Change in volume per atom and distance to the site's neighbours of bromine-doped crystals

Let's start with the table. It has 9 bromine-doped crystals, and the change in volume per atom and distance to the site's neighbours for each come from calculations with PBE+D3(BJ) in GPAW 26.7.0.

| crystal | crystal structure | defect | change in volume (%) | mean distance to neighbours (Å) |
|---|---|---|---|---|
| WMoSe3S | P3m1 | Br-doped, cell of 24 atoms | −0.14 | 2.608 |
| W3MoSe8 | Pmm2 | Br-doped, cell of 24 atoms | −0.33 | 2.622 |
| NbWS4 | P-6m2 | Br-doped, cell of 24 atoms | 1.52 | 2.646 |
| WMoTeS3 | P3m1 | Br-doped, cell of 24 atoms | 1.53 | 2.651 |
| PdTeSe | P3m1 | Br-doped, cell of 36 atoms | 0.90 | 2.710 |
| Hf3Te2Se4 | P-3m1 | Br-doped, cell of 36 atoms | −0.51 | 2.759 |
| HfSnSeS3 | P3m1 | Br-doped, cell of 24 atoms | 0.68 | 2.777 |
| In4Te2SeS | P3m1 | Br-doped, cell of 32 atoms | 0.82 | 2.865 |
| GaIn3TeSe3 | P3m1 | Br-doped, cell of 32 atoms | 0.82 | 2.885 |

For distance to the site's neighbours and change in volume per atom, there's no clear pattern across the table. The change in volume per atom spans from −0.51 % for Br-doped Hf3Te2Se4 up to 1.53 % for Br-doped WMoTeS3. Take the 5 crystals that contain sulfur. Their mean change in volume per atom is 0.88 %. For the remaining crystals it's 0.22 %.